## Computed values of density of states near the Fermi level, density and formation energy: crystals that contain palladium

Values of density of states near the Fermi level, density and formation energy are given for 10 crystals that contain palladium. All were calculated with PBEsol in VASP.

| crystal | DOS within 0.2 eV of the Fermi level (states/eV per atom) | density (g/cm³) | formation energy (eV/atom) |
|---|---|---|---|
| BaPd2CS (P4mm) | 0.334 | 7.341 | -0.225 |
| NiAuPdGe (P3m1) | 0.623 | 12.303 | 0.018 |
| InCuPd2 (P-6m2) | 0.185 | 9.310 | -0.044 |
| Ti2Pd (P4/nmm) | 1.402 | 7.113 | -0.328 |
| ZrCu2Pd (P4/mmm) | 0.792 | 9.144 | -0.127 |
| Ni2PdPt (R3m) | 1.541 | 13.514 | 0.031 |
| ScPdSi (P-62m) | 0.555 | 6.205 | -1.039 |
| Co3Pd (R-3m) | 1.121 | 10.114 | 0.098 |
| AuPd4 (R-3m) | 1.678 | 13.766 | -0.005 |
| FeCo2Pd5 (Pm) | 0.922 | 10.995 | 0.013 |

Crystals with a higher formation energy tend to have a higher density. Against the trend, Co3Pd, although its formation energy (0.098 eV/atom) is higher than that of AuPd4 (-0.005 eV/atom), has a density of 10.114 g/cm³, which is lower than the 13.766 g/cm³ of AuPd4. The density is highest for AuPd4 (13.766 g/cm³) and lowest for ScPdSi (6.205 g/cm³).